### Band gap and formation energy of crystals that contain beryllium

We collect here the band gap and formation energy of 9 crystals that contain beryllium. PBEsol calculations in the unnamed plane-wave code provide every value.

| crystal | structure | band gap (eV) | formation energy (eV/atom) |
|---|---|---|---|
| BePbAs2 | R3m | 0.0 | 0.08 |
| BeAu2SnS4 | I-4 | 0.0 | -0.32 |
| BeInN | P2_1/c | 0.0 | -0.41 |
| Mg3Be2CdTe6 | Cm | 2.1 | -0.55 |
| ZnBe2CdSe4 | Cm | 1.8 | -0.67 |
| ZnBe3Se4 | P-43m | 2.6 | -0.75 |
| Be4S3O | P-43m | 2.3 | -1.36 |
| ZnBe2Cd3O6 | P1 | 0.7 | -1.57 |
| CaBeO4 | P2_1/c | 2.3 | -1.60 |

BePbAs2 has the highest formation energy in the table, 0.08 eV/atom, and CaBeO4 the lowest, -1.60 eV/atom. The table shows a tendency for the formation energy to decrease as the band gap increases. One exception involves Mg3Be2CdTe6 and ZnBe2Cd3O6. Although Mg3Be2CdTe6 has the larger band gap, with 2.1 eV against 0.7 eV, its formation energy of -0.55 eV/atom is higher than that of ZnBe2Cd3O6, -1.57 eV/atom. The 3 crystals that contain oxygen have a mean formation energy of -1.51 eV/atom, the others one of -0.44 eV/atom. Calculations of this kind do not show whether all of these crystals can be made, and some of them exist only on paper.